Values of volume per atom and formation energy were calculated for 8 crystals that contain molybdenum using PBE+D3(BJ) in GPAW and are tabulated here.

```
crystal,structure,volume per atom (Å³),formation energy (eV/atom)
W2Mo2Te7S,Pm,23.57,-0.2599
W3MoSe8,Pm,20.27,-0.4851
WMoSe4,P-3m1,19.74,-0.6229
ReMo3Se8,Pmm2,19.55,-0.5464
Mo2TeSeS2,Cm,19.25,-0.7307
WMoSe2S2,Cm,18.56,-0.8102
TaMoS4,C2/m,18.02,-1.0921
NbPtMo2S8,P-6m2,17.91,-0.7401
```

W2Mo2Te7S shows the largest volume per atom in the table (23.57 Å³). The smallest volume per atom belongs to NbPtMo2S8 (17.91 Å³). Crystals with a higher formation energy tend to have a larger volume per atom as well, though not without exception. One exception is ReMo3Se8 compared with WMoSe4. Its formation energy of −0.5464 eV/atom exceeds the −0.6229 eV/atom of WMoSe4, while its volume per atom of 19.55 Å³ is smaller than the 19.74 Å³ of WMoSe4. The 4 crystals that contain tungsten have a mean volume per atom of 20.54 Å³, against 18.68 Å³ for the others.